## Table of band gaps for crystals that contain fluorine

For 6 crystals that contain fluorine, the band gaps were calculated with r2SCAN+D3(BJ) using VASP and are given below. The crystal structures were relaxed beforehand with PBEsol. The mean atomic mass is not a calculated result but follows directly from the formula.

| crystal | mean atomic mass (u) | band gap (eV) |
|---|---|---|
| Ag2F (CdI2 type) | 78.2 | 0.00 |
| BiF3 (Fm-3m) | 66.5 | 4.84 |
| KMg2BO3F2 (R32) | 20.5 | 5.02 |
| BiF3 (Pnma) | 66.5 | 5.71 |
| KBe2BO3F2 (R32) | 17.1 | 6.86 |
| Sr2CaF6 (Immm) | 36.6 | 7.72 |

As a tendency, the band gap is smaller for the crystals with a higher mean atomic mass. The tendency fails for BiF3 (Pnma) and KMg2BO3F2. Although BiF3 (Pnma) has the higher mean atomic mass, 66.5 u against 20.5 u, its band gap of 5.71 eV is larger than the 5.02 eV of KMg2BO3F2. Sr2CaF6 shows the largest band gap in the table, 7.72 eV, while Ag2F shows the smallest, 0.00 eV.